## Computed density of states near the Fermi level and defect formation energy for a set of tungsten vacancies in crystals that contain carbon

The density of states near the Fermi level and defect formation energy given below for 9 tungsten vacancies in crystals that contain carbon were obtained from r2SCAN calculations performed with GPAW 26.7.0.

| crystal | crystal structure | defect | DOS within 0.4 eV of the Fermi level (states/eV per atom) | defect formation energy (eV) |
|---|---|---|---|---|
| NbWSi2C4 | P3m1 | W vacancy, cell of 31 atoms | 0.26 | 1.951 |
| TaW2C3 | P-6m2 | W vacancy, cell of 23 atoms | 0.35 | 6.055 |
| NbWC2 | P-6m2 | W vacancy, cell of 31 atoms | 0.28 | 2.430 |
| W5Mo2C7 | Cm | W vacancy (site 4 of 5), cell of 41 atoms | 0.20 | 5.805 |
| ZrWC | P3m1 | W vacancy, cell of 26 atoms | 0.46 | 3.748 |
| WMoC | P2_12_12 | W vacancy, cell of 23 atoms | 0.48 | 2.096 |
| WSiC2 | R3m | W vacancy, cell of 27 atoms | 0.34 | 2.341 |
| WMoSiC | P3m1 | W vacancy, cell of 35 atoms | 0.53 | 3.067 |
| NbAlWC | P6_3mc | W vacancy, cell of 31 atoms | 0.35 | 1.356 |

The values of density of states near the Fermi level span the interval between 0.20 states/eV per atom, for the W vacancy in W5Mo2C7, and 0.53 states/eV per atom, for the W vacancy in WMoSiC. Within this set, the density of states near the Fermi level shows no systematic dependence on the defect formation energy.

The defect energies correspond to neutral defects, referenced to the pure elements for any atoms added or removed.